Calculations with HSE06@PBE in GPAW 26.7.0 supply the band gaps of the 11 crystals that contain lead shown below. Before these calculations, the structures were relaxed with a different method, r2SCAN. The values of mean atomic mass are taken from the formula of each crystal and were not calculated.

```
crystal        structure  band gap (eV)  mean atomic mass (u)
ZrHfPb2O6           Amm2            3.7                  78.0
PbZrO3              P4mm            3.2                  69.3
CaSn2PbO6          I-42m            2.9                  58.1
KTlPb2I6            C2/m            2.8                 141.9
Ag2GePbO4           Ama2            2.7                  69.9
PbH2            P4_12_12            1.9                  69.7
ZnSiPbSe4            I-4            1.6                  88.1
Cd2PbTe2Se            Cm            1.3                 127.7
Ca2Pb       antifluorite            1.1                  95.8
Pb2TeSe             C2/m            0.9                 155.2
Pb8Se5S3            P2/m            0.7                 134.3
```

As a rule, the mean atomic mass and the band gap move in opposite directions in this table, although individual crystals may depart from this. Compare KTlPb2I6 and ZnSiPbSe4: the mean atomic mass is higher for KTlPb2I6 (141.9 u against 88.1 u), whereas the band gap of KTlPb2I6 is larger (2.8 eV against 1.6 eV). This does not follow the tendency. The mean band gap is 3.1 eV for the 4 crystals that contain oxygen, as against 1.5 eV for the rest of the table. PbZrO3 and PbH2 have nearly the same mean atomic mass (69.3 u and 69.7 u) but clearly different values of band gap (3.2 eV and 1.9 eV). The values of band gap lie between 0.7 eV, found for Pb8Se5S3, and 3.7 eV, found for ZrHfPb2O6. Some of these crystals exist only on paper, and calculations of this type do not indicate whether all of them can be produced.